## Calculated mean nearest-neighbour distance, density and formation energy of crystals with the cubic perovskite structure

For 10 crystals with the cubic perovskite structure I computed the mean nearest-neighbour distance, density and formation energy with MACE-MPA-0+D3(BJ) in MACE. The table gives the results.

```
crystal,mean nearest-neighbour distance (Å),density (g/cm³),formation energy (eV/atom)
CsPbI3,3.42,4.75,-1.29
CsSrCl3,3.06,3.00,-2.53
CsCdCl3,2.85,3.99,-1.70
BaSnO3,2.25,7.03,-2.46
SrSnO3,2.21,6.20,-2.47
LaScO3,2.19,5.81,-3.59
CaSnO3,2.19,5.19,-2.35
KNbO3,2.18,4.56,-2.65
NaTaO3,2.15,6.72,-2.84
SrTiO3,2.12,5.07,-3.39
```

Crystals with a higher formation energy mostly have a larger mean nearest-neighbour distance as well. One exception is CaSnO3: its formation energy is higher than that of CsSrCl3 (-2.35 eV/atom against -2.53 eV/atom), yet its mean nearest-neighbour distance is smaller (2.19 Å against 3.06 Å). I also see the tendency broken for NaTaO3 against LaScO3. With -2.84 eV/atom, NaTaO3 has a higher formation energy than LaScO3 (-3.59 eV/atom), while its mean nearest-neighbour distance (2.15 Å) is smaller than that of LaScO3 (2.19 Å). The mean nearest-neighbour distance ranges from 2.12 Å for SrTiO3 to 3.42 Å for CsPbI3. In the series CaSnO3 2.19 Å, SrSnO3 2.21 Å, BaSnO3 2.25 Å, where one element moves down a group, the mean nearest-neighbour distance rises at each step.